Calculated volume per atom and formation energy of crystals that contain antimony

This section reports the volume per atom and formation energy of 8 crystals that contain antimony. The values were calculated with VASP, using r2SCAN. No calculation is involved in the mean atomic mass, which is determined by the formula.

| crystal | mean atomic mass (u) | volume per atom (Å³) | formation energy (eV/atom) |
|---|---|---|---|
| TlSbF8 (Amm2) | 48 | 13.74 | -2.2398 |
| BaBe2Sb2 (I4/mmm) | 80 | 24.55 | -0.4380 |
| Al7Sb2As5 (R3m) | 58 | 24.69 | -0.4882 |
| TlSbS3 (Pnma) | 84 | 24.91 | -0.2309 |
| PdSb4 (Ccce) | 119 | 25.29 | -0.0066 |
| GaIn3Sb3N (Amm2) | 99 | 27.93 | -0.0201 |
| AlIn2SbAs2 (P3m1) | 88 | 28.65 | -0.3262 |
| ZnSnSb2 (I-42d) | 107 | 31.56 | -0.1081 |

The smallest volume per atom was calculated for TlSbF8, 13.74 Å³, whereas ZnSnSb2 reaches the largest volume per atom in the set, 31.56 Å³. The mean atomic masses roughly follow the volumes per atom, with the higher mean atomic masses found mostly among the crystals of larger volume per atom. Compare AlIn2SbAs2 and PdSb4: the volume per atom is larger for AlIn2SbAs2 (28.65 Å³ against 25.29 Å³), whereas the mean atomic mass of AlIn2SbAs2 is lower (88 u against 119 u). This does not follow the tendency. The volume per atom hardly distinguishes TlSbS3 from PdSb4, at 24.91 Å³ and 25.29 Å³, whereas their mean atomic masses differ markedly, 84 u against 119 u.